Crystals that contain tellurium: minimum direct gaps

The following 17 crystals that contain tellurium were calculated with SCAN in GPAW, and the table gives their minimum direct gaps. All calculations used geometries relaxed beforehand with PBE+D3(BJ). Mean atomic masses follow from the formula of each crystal and are not results of the calculations.

```
crystal        structure  minimum direct gap (eV)  mean atomic mass (u)
Al4TeSe2S           P3m1                    1.834                  53.2
Al2TeSe              R3m                    1.801                  65.1
ZnBeTeSe            Pmm2                    1.729                  70.2
Mo4TeSe3S4          P3m1                    0.532                  73.0
Mo2TeSeS2           P3m1                    0.465                  77.1
Ga4Te2SeS             Cm                    0.719                  80.6
MoTeS             P6_3mc                    1.391                  85.2
GaInTeSe             R3m                    0.646                  97.8
GaTe                 R3m                    0.687                  98.7
In4Te2SeS             Cm                    0.551                 103.2
WMoTeSe3            P3m1                    0.975                 107.4
In2TeSe              R3m                    0.288                 109.1
Bi2Sb2Te2SeS3         Cm                    0.572                 109.2
WTeS                 R3m                    1.727                 114.5
WTeS              P6_3mc                    1.572                 114.5
W4TeSe7             P3m1                    1.171                 118.0
ScBi2SbTe6            Cm                    0.764                 135.0
```

Of the crystals listed, Al4TeSe2S has the largest minimum direct gap, at 1.834 eV, and In2TeSe the smallest, at 0.288 eV. Sorting the crystals by mean atomic mass gives no systematic ordering of the minimum direct gap. A similar mean atomic mass does not imply a similar minimum direct gap: WMoTeSe3 and In2TeSe have mean atomic masses of 107.4 u and 109.1 u, but minimum direct gaps of 0.975 eV and 0.288 eV. Averaged over the 3 crystals that contain indium, the minimum direct gap is 0.495 eV, against 1.139 eV for the remaining crystals.